**Point defects in crystals that contain oxygen: calculated maximum gap near the Fermi level and maximum atomic spin moment**

The table below lists maximum gap near the Fermi level and maximum atomic spin moment for 8 point defects in crystals that contain oxygen. All values were calculated with BEEF-vdW in VASP 6.6.1. We used structures previously relaxed at the r2SCAN level.

| crystal | crystal structure | defect | max. gap near the Fermi level (eV) | max. spin moment of an atom (μB) |
|---|---|---|---|---|
| ScTaO4 | P2/c | Hf-doped, cell of 24 atoms | 4.086 | 0.121 |
| LaNbO4 | C2/c | Sr-doped, cell of 24 atoms | 4.212 | 0.071 |
| MoO3 | P2_1/c | Lu-doped, cell of 32 atoms | 1.022 | 0.693 |
| Ba2ZrO4 | I4/mmm | Cs-doped, cell of 35 atoms | 3.228 | 0.140 |
| Ca2Sn3O8 | C2/m | Ga-doped, cell of 26 atoms | 2.788 | 0.147 |
| BaCu2O2 | I4_1/amd | P-doped, cell of 30 atoms | 1.114 | 0.200 |
| Ba2LaNbO6 | C2/m | 25% Sn | 3.217 | 0.076 |
| BiFeO3 | R3c | Cr-doped, cell of 30 atoms | 0.657 | 3.779 |

Crystals with a larger maximum atomic spin moment tend to have a smaller maximum gap near the Fermi level. An exception appears for Hf-doped ScTaO4 and Ba2LaNbO6 with 25% Sn, where Hf-doped ScTaO4 has the larger maximum atomic spin moment (0.121 μB against 0.076 μB) but a larger maximum gap near the Fermi level (4.086 eV against 3.217 eV).